# Transverse speed of sound and Young's modulus calculated for crystals that contain arsenic

Using VASP with r2SCAN+D4, we computed the transverse speed of sound and Young's modulus of 6 crystals that contain arsenic, and the table reports the results. The column for the mean atomic mass is derived from the formula rather than from the calculations.

| crystal | structure | mean atomic mass (u) | transverse speed of sound (km/s) | Young's modulus (GPa) |
|---|---|---|---|---|
| AlB2AsP2 | I-4m2 | 30.91 | 5.34 | 233.75 |
| Ga2AsN | P-4m2 | 57.09 | 3.31 | 161.57 |
| GaAlAs2 | P3m1 | 61.64 | 3.16 | 113.36 |
| AlGaIn2As2P2 | Pmm2 | 67.27 | 2.89 | 99.38 |
| AlGaIn2As4 | Pmm2 | 78.25 | 2.67 | 93.13 |
| In2AsP | R-3m | 83.88 | 2.36 | 93.92 |

The ranking by transverse speed of sound is the exact reverse of the ranking by mean atomic mass.